Maximum atomic spin moment and density of states near the Fermi level across a set of crystals that contain niobium

Here we look at 8 crystals that contain niobium. For each one, the maximum atomic spin moment and density of states near the Fermi level were computed with LDA, using GPAW 26.7.0, and the results are collected in the table. Before these calculations, the crystal structures had been relaxed with a different method, PBEsol.

```
crystal      structure  max. spin moment of an atom (μB)  DOS within 0.2 eV of the Fermi level (states/eV per atom)
NbCoCu            Imma                               0.0                                                        1.3
NbVSe4            Cmmm                               0.0                                                        0.8
Nb3Co3SiGe2      P-62m                               0.2                                                        0.9
TiNb2O6          P-3m1                               0.5                                                        0.7
NbCrCN             R3m                               1.6                                                        0.6
Nb2CrCN2          Imm2                               1.6                                                        0.5
TaNbCrN3          Imm2                               2.1                                                        0.6
NbCrWN3           Imm2                               2.4                                                        0.5
```

In this table, density of states near the Fermi level and maximum atomic spin moment tend to pull against each other, with a higher density of states near the Fermi level in most cases pairing with a smaller maximum atomic spin moment. TaNbCrN3 and Nb2CrCN2 run against this tendency. TaNbCrN3 has the higher density of states near the Fermi level of the two (0.6 states/eV per atom and 0.5 states/eV per atom), while its maximum atomic spin moment is larger (2.1 μB and 1.6 μB). A mean maximum atomic spin moment of 1.9 μB for the 4 crystals that contain chromium stands against 0.2 μB for all the others.